## Crystals that contain indium: band gaps

Using Quantum ESPRESSO 7.5 with optB88-vdW, the band gaps were calculated for 15 crystals that contain indium. The table below shows what came out. The crystal structures used here were relaxed beforehand with a different method, PBE. The mean atomic mass in the table comes from the formula of each crystal, not from the calculations.

```
crystal       structure  mean atomic mass (u)  band gap (eV)
CsInCl2            Cmcm                    80          1.949
YSc2In2N5           R3m                    48          1.287
Y3Sc2In3N8           Pm                    51          1.241
ScInN2             P3m1                    47          1.214
In2O3              R-3c                    56          0.996
LaSc2In2N5          R3m                    53          0.956
In2O3              Ia-3                    56          0.891
Sc3InN4          P4/mmm                    38          0.430
InAg3        Cu3Au type                   110          0.000
GaIn4As3P2          R3m                    82          0.000
GaInAs2           P-4m2                    84          0.000
In7Sb4P3           Imm2                    99          0.000
InAs        zinc blende                    95          0.000
In5Sb3N2          I-4m2                    97          0.000
GaInAsN             R3m                    68          0.000
```

Comparing any two crystals in the table, the one with the higher mean atomic mass will usually have the smaller band gap. This is a general pattern rather than a rule without exceptions. We can see an exception when we compare CsInCl2 with Sc3InN4. CsInCl2 has the higher mean atomic mass (80 u against 38 u), and yet its band gap of 1.949 eV is larger than the 0.430 eV of Sc3InN4. The 4 crystals that contain arsenic have a mean band gap of 0.000 eV, while the rest have a mean of 0.815 eV.